**Table of mean nearest-neighbour distance and surface energy for films with (11-20) faces**

This table holds calculated mean nearest-neighbour distance and surface energy for 12 films with (11-20) faces. The method is MACE-MPA-0, and the program is MACE 0.3.16.

| crystal | crystal structure | film | mean nearest-neighbour distance (Å) | surface energy (J/m²) |
|---|---|---|---|---|
| Hg2TeS(11-20) | R3m | 6.6 Å | 2.63 | 0.09 |
| Cd2SnPb2S5(11-20) | R3m | 8.0 Å | 2.62 | 0.15 |
| Cd3Te2Se(11-20) | P3m1 | 9.2 Å | 2.74 | 0.17 |
| MnCoTeSe(11-20) | P3m1 | 8.0 Å | 2.46 | 0.35 |
| AlGa2P2N(11-20) | P3m1 | 3.6 Å | 2.11 | 0.42 |
| NaSn2As2(11-20) | R-3m | 8.1 Å | 2.73 | 0.44 |
| GaIn4As2P3(11-20) | R3m | 8.3 Å | 2.52 | 0.47 |
| GaInP2(11-20) | P3m1 | 8.1 Å | 2.40 | 0.52 |
| Al2PN(11-20) | R3m | 8.7 Å | 1.99 | 0.62 |
| Ga3AsP2(11-20) | P3m1 | 5.9 Å | 2.36 | 0.68 |
| Si3C(11-20) | P3m1 | 6.7 Å | 1.99 | 0.91 |
| FeNi(11-20) | R-3m | 7.5 Å | 2.43 | 2.49 |

The surface energy ranges from 0.09 J/m² for Hg2TeS(11-20) up to 2.49 J/m² for FeNi(11-20). Crystals with a higher surface energy mostly have a smaller mean nearest-neighbour distance. Compare FeNi(11-20) and AlGa2P2N(11-20). The surface energy of FeNi(11-20) is higher, 2.49 J/m² against 0.42 J/m², but its mean nearest-neighbour distance is larger: 2.43 Å against 2.11 Å.